For 11 point defects in crystals that contain tin, the maximum gap near the Fermi level and maximum atomic spin moment given here were calculated with LDA, using CP2K 2026.2. All structures used here had first been relaxed with PBEsol.

| crystal | crystal structure | defect | max. gap near the Fermi level (eV) | max. spin moment of an atom (μB) |
|---|---|---|---|---|
| Si5SnC6 | P3m1 | Si vacancy (site 1 of 5), cell of 47 atoms | 0.77 | 0.00 |
| SnSiO4 | Cmmm | Sn vacancy, +1.5% biaxial strain in the (001) plane, cell of 23 atoms | 1.75 | 0.00 |
| MgSnO3 | R-3 | Na-doped, cell of 40 atoms | 2.51 | 0.10 |
| ZnSnO3 | R-3 | Bi-doped, cell of 40 atoms | 0.68 | 0.19 |
| Mg2SiSnN4 | I-4 | Mg vacancy (site 2 of 2), cell of 31 atoms | 1.16 | 0.52 |
| MgScGaSnN4 | Pm | Si-doped, +3.6% biaxial strain in the (100) plane, cell of 32 atoms | 0.22 | 0.67 |
| K4SnTe4 | P-43m | 6.25% As | 0.35 | 0.77 |
| SnF2 | P4_12_12 | Sb-doped, cell of 24 atoms | 2.28 | 0.82 |
| SiSn3O8 | Cmmm | N-doped, cell of 24 atoms | 0.84 | 0.90 |
| SnO2 | P4_2/mnm | N-doped, cell of 24 atoms | 0.71 | 0.94 |
| GeSnO4 | Cmmm | V-doped, cell of 24 atoms | 0.81 | 1.07 |

Of all entries, Si-doped MgScGaSnN4 has the smallest maximum gap near the Fermi level at 0.22 eV, and Na-doped MgSnO3 the largest at 2.51 eV. For the crystals listed, the maximum atomic spin moment and the maximum gap near the Fermi level appear to be unrelated in any clear way.